### Tabulated density, volume per atom and lattice parameter b of crystals of space group Pbca

The table below lists the density, volume per atom and lattice parameter b of 12 crystals of space group Pbca, as calculated with PET-OMat-S in UPET 0.3.1. The mean atomic mass listed in the table is obtained from the formula and not from the calculations.

```
crystal,density (g/cm³),volume per atom (Å³),mean atomic mass (u),b (Å)
SiO2,4.008,8.3,20.03,8.37
TiO2,4.007,11.0,26.62,9.27
ZrO2,5.018,13.6,41.07,10.00
NiP,5.840,12.7,44.83,6.93
SnO2,6.325,13.2,50.24,9.76
ZnAs,5.786,20.1,70.15,7.36
HfO2,8.829,13.2,70.16,9.87
MgSb,4.179,29.0,73.03,8.53
ZnSn,6.352,24.1,92.04,8.43
ZnSb,6.154,25.2,93.57,7.85
CdSb,6.433,30.2,117.09,8.42
ZnBi,8.057,28.3,137.18,8.17
```

A tendency is apparent: where the mean atomic mass is higher, the volume per atom is usually larger as well. The tendency is not followed by ZnSb and MgSb. Here ZnSb has the higher mean atomic mass, 93.57 u compared with 73.03 u, while its volume per atom of 25.2 Å³ is smaller than the value of 29.0 Å³ for MgSb.

Of the crystals in the table, CdSb has the largest volume per atom, at 30.2 Å³, and SiO2 has the smallest, at 8.3 Å³. The 5 crystals that contain oxygen have a mean volume per atom of 11.9 Å³, compared with 24.2 Å³ for the remaining crystals.